## Band gap and mean nearest-neighbour distance of crystals of 5 elements

This data set contains 13 crystals of 5 elements. For each, Quantum ESPRESSO 7.5 with PBEsol provides the calculated band gap and mean nearest-neighbour distance.

| crystal | band gap (eV) | mean nearest-neighbour distance (Å) |
|---|---|---|
| Ti2Ta4NbVB8 (C2/m) | 0.00 | 2.2309 |
| CsRbSnI5Br (Imm2) | 0.00 | 3.0685 |
| Ti2Al2Cu2PtRh (P-4m2) | 0.00 | 2.6131 |
| Ba2ZrNb3Pb2O12 (I4mm) | 0.00 | 2.1942 |
| BaNaSnBiO6 (F-43m) | 0.00 | 2.2324 |
| Ta4Nb4SiCN4 (C222) | 0.00 | 2.1371 |
| BaSrNiMoO6 (F-43m) | 0.62 | 2.1056 |
| Ca2Pb2BiSbS (I4mm) | 0.62 | 2.8353 |
| Ba3Al3SiGe2H3 (R3) | 0.63 | 2.1454 |
| ScAlGaInN4 (Pm) | 1.81 | 1.9584 |
| YAl3Ga3InN8 (Pm) | 1.90 | 1.9423 |
| BaSrScSbO6 (R3) | 3.63 | 2.1422 |
| BaGaBO3F2 (P-62c) | 5.17 | 1.7696 |

As a rule, though not without exceptions, the mean nearest-neighbour distance is smaller where the band gap is larger. Ca2Pb2BiSbS breaks the pattern relative to Ba2ZrNb3Pb2O12. Its band gap is larger (0.62 eV against 0.00 eV), while its mean nearest-neighbour distance is larger (2.8353 Å against 2.1942 Å). CsRbSnI5Br has the largest mean nearest-neighbour distance in the table, at 3.0685 Å, and BaGaBO3F2 has the smallest, at 1.7696 Å.